**Crystals of three elements: elastic constant C12, shear modulus, elastic constant C11 and elastic constant C13**

This page gathers elastic constant C12, shear modulus, elastic constant C11 and elastic constant C13 for 16 crystals of three elements. None of these numbers are measured. They come from CHGNet 0.3.0 calculations run in the chgnet package.

| crystal | C12 (GPa) | shear modulus (GPa) | C11 (GPa) | C13 (GPa) |
|---|---|---|---|---|
| Tl2SnF6 (P-3m1) | 16.9 | 7.5 | 32.2 | 14.05 |
| Mg2Cd3S5 (I-4m2) | 42.7 | 11.8 | 56.8 | 47.33 |
| MgBe2As2 (P-3m1) | 66.8 | 12.6 | 116.5 | 71.49 |
| GaIn3N4 (R3m) | 85.5 | 27.2 | 146.3 | 77.54 |
| KSbO3 (R-3) | 61.1 | 27.4 | 128.8 | 43.43 |
| SrCdO2 (P4/mmm) | 134.5 | 27.6 | 195.4 | 31.08 |
| MgZn2O3 (P3m1) | 88.1 | 30.4 | 172.6 | 77.10 |
| La2CoO4 (I4/mmm) | 112.1 | 35.2 | 166.5 | 66.37 |
| Li2SnO2 (P-3m1) | 64.8 | 36.2 | 118.4 | 58.22 |
| CdCoO2 (P4/mmm) | 147.3 | 37.6 | 228.0 | 134.33 |
| TaVO4 (I-4m2) | 132.9 | 37.7 | 297.1 | 91.49 |
| In6MoO12 (R-3) | 115.6 | 38.5 | 185.9 | 102.05 |
| NiBiO3 (R3m) | 62.2 | 41.4 | 148.3 | 45.66 |
| Mn3SO6 (R-3) | 189.5 | 43.4 | 279.5 | 173.09 |
| HfNiO3 (R-3) | 124.2 | 52.6 | 237.5 | 89.49 |
| LiTiO2 (P4/mmm) | 119.3 | 54.3 | 165.0 | 112.86 |

Crystals with a higher elastic constant C12 tend to have a higher elastic constant C13 as well, though not in every case. The tendency does not hold for SrCdO2 and GaIn3N4. The elastic constant C12 of SrCdO2 is 134.5 GPa and that of GaIn3N4 is 85.5 GPa, but the elastic constant C13 of SrCdO2 (31.08 GPa) is lower than that of GaIn3N4 (77.54 GPa). Mn3SO6 comes out on top in elastic constant C13, at 173.09 GPa, while Tl2SnF6 sits at the bottom with 14.05 GPa.